### Crystals that contain lithium: calculated band gap and volume per atom

In the table, calculated values of the band gap and volume per atom are given for 7 crystals that contain lithium. The calculations were performed with Quantum ESPRESSO at the revPBE level.

| crystal | structure | band gap (eV) | volume per atom (Å³) |
|---|---|---|---|
| LiInS2 | I-42d | 2.20 | 23.98 |
| LiInSe2 | I-42d | 1.61 | 27.84 |
| LiInTe2 | I-42d | 1.39 | 35.09 |
| LiMg2Pt | Heusler | 0.00 | 16.97 |
| Li2InPd | F-43m | 0.00 | 16.90 |
| LiMg | CsCl type | 0.00 | 20.90 |
| Li2AlPd | F-43m | 0.00 | 14.57 |

The extremes of the volume per atom are given by LiInTe2 with 35.09 Å³ at the upper end and by Li2AlPd with 14.57 Å³ at the lower end. A larger volume per atom is, in most cases, accompanied by a larger band gap. LiInTe2 goes against this: its volume per atom is larger than that of LiInS2 (35.09 Å³ against 23.98 Å³), yet its band gap is smaller (1.39 eV against 2.20 eV). A continuous increase of the volume per atom is found in the series LiInS2 23.98 Å³, LiInSe2 27.84 Å³, LiInTe2 35.09 Å³, where one element is successively replaced by the one below it in the same group.